Listed below are the calculated mean nearest-neighbour distance and surface energy of 13 films that contain cobalt. All values come from PET-OMat-S calculations carried out in UPET.

\begin{tabular}{lrrrr}
\hline
crystal & crystal structure & film & mean nearest-neighbour distance (Å) & surface energy (J/m²) \\
\hline
CoNi(11-20) & WC type & 7.4 Å & 2.39 & 2.52 \\
FeCo2(11-20) & P-3m1 & 3.7 Å & 2.35 & 2.44 \\
Ti2AlCo4Ag(100) & Cmmm & 12.1 Å & 2.47 & 2.11 \\
Fe2CoNi(001) & Cmcm & 8.2 Å & 2.41 & 2.07 \\
CoPt(10-10) & R-3m & 6.2 Å & 2.51 & 1.98 \\
ScCoSi(010) & Pnma & 7.9 Å & 2.38 & 1.91 \\
CoNiGe2(010) & Pmn2\_1 & 5.3 Å & 2.38 & 1.85 \\
AlCo(10-10) & R-3m & 5.4 Å & 2.39 & 1.72 \\
CoIrSiGe(001) & P2\_1 & 9.4 Å & 2.35 & 1.68 \\
Co2PtSi6(001) & Immm & 17.3 Å & 2.32 & 1.63 \\
CoGe(001) & P2\_13 & 4.6 Å & 2.35 & 1.24 \\
Al7Co(010) & C2/m & 4.3 Å & 2.63 & 1.12 \\
LaAl4Co(001) & Pmma & 6.9 Å & 2.57 & 0.95 \\
\hline
\end{tabular}

Of all crystals listed, Al7Co(010) has the largest mean nearest-neighbour distance (2.63 Å), while Co2PtSi6(001) has the smallest (2.32 Å). Knowing the surface energy of a crystal in this table gives no clear indication of its mean nearest-neighbour distance.